### Calculated density, formation energy and mean nearest-neighbour distance for crystals that contain magnesium

The table below covers 10 crystals that contain magnesium. Its columns give the density, formation energy and mean nearest-neighbour distance. None of these values was measured. They come from r2SCAN calculations in VASP 6.6.1. The mean atomic mass is not a calculated result. It follows from the formula.

```
crystal,structure,mean atomic mass (u),density (g/cm³),formation energy (eV/atom),mean nearest-neighbour distance (Å)
MgScAu6,P-6m2,156,14.7,-0.514,2.90
Mg4AgAu3,Im-3m,100,9.4,-0.529,2.83
MgCdAg2,Heusler,88,8.0,-0.151,2.88
Y2Mg3Cd5,Amm2,81,5.6,-0.121,2.85
Mg3ZnTe4,P-43m,81,4.2,-0.922,2.72
YbMg2,P6_3/mmc,74,4.4,-0.116,3.23
Mg2Ge2Te3SeS2,Cm,72,4.4,-0.424,2.53
CaMgSnPBr3,Pmmm,65,3.9,-1.246,2.85
Mg3Cd2O5,Immm,38,5.8,-2.255,2.13
SrMgTi2O6,I4mm,30,4.0,-3.249,1.94
```

Compare the density with the mean atomic mass. On the whole, a higher density comes with a higher mean atomic mass. The tendency does not always hold. For Mg3Cd2O5 the density is 5.8 g/cm³, for Mg3ZnTe4 it is 4.2 g/cm³. The mean atomic mass of Mg3Cd2O5 is 38 u, which is lower than the 81 u of Mg3ZnTe4. The atoms of Mg3ZnTe4 are heavier, but Mg3ZnTe4 is the less dense of the two. They take up more room: 32.41 Å³ per atom, against 10.90 Å³ for Mg3Cd2O5. Density is mean atomic mass over volume per atom, so the extra room outweighs the extra mass. Of all crystals here, MgScAu6 has the highest density: 14.7 g/cm³. CaMgSnPBr3 has the lowest density: 3.9 g/cm³.